The following maximum zone-centre phonon frequency without LO shift and heat capacity at 300 K of 10 crystals that contain sulfur come from calculations I ran in UPET with PET-OMAD-S.

```
crystal,"max. phonon at Γ, no LO shift (cm⁻¹)",isobaric heat capacity at 300 K (J/(K·mol of atoms))
TiSnS4 (I-4),418.2,22.6
MgS (P6_3mc),385.9,22.1
Mg2HgS3 (P3m1),359.7,22.5
ZrSiS (P4/nmm),358.0,22.2
In2S3 (R-3c),334.2,23.4
Zn2CdTeS2 (P3m1),316.1,23.4
RbLaS2 (R-3m),201.9,24.8
CaPbS2 (P4/mmm),183.3,24.4
SrS (rock salt),182.6,24.1
PbS (rock salt),71.2,25.3
```

I see a general tendency for the maximum zone-centre phonon frequency without LO shift to decrease as the heat capacity at 300 K increases. The tendency does not hold for TiSnS4 and ZrSiS. Although TiSnS4 has the higher heat capacity at 300 K, 22.6 J/(K·mol of atoms) compared with 22.2 J/(K·mol of atoms), its maximum zone-centre phonon frequency without LO shift of 418.2 cm⁻¹ is higher than the 358.0 cm⁻¹ of ZrSiS. RbLaS2 and SrS likewise go against the tendency. Although RbLaS2 has the higher heat capacity at 300 K of the two, at 24.8 J/(K·mol of atoms) versus 24.1 J/(K·mol of atoms) for SrS, its maximum zone-centre phonon frequency without LO shift of 201.9 cm⁻¹ is higher than that of SrS, which is 182.6 cm⁻¹. Of all entries, TiSnS4 shows the highest maximum zone-centre phonon frequency without LO shift (418.2 cm⁻¹) and PbS the lowest (71.2 cm⁻¹).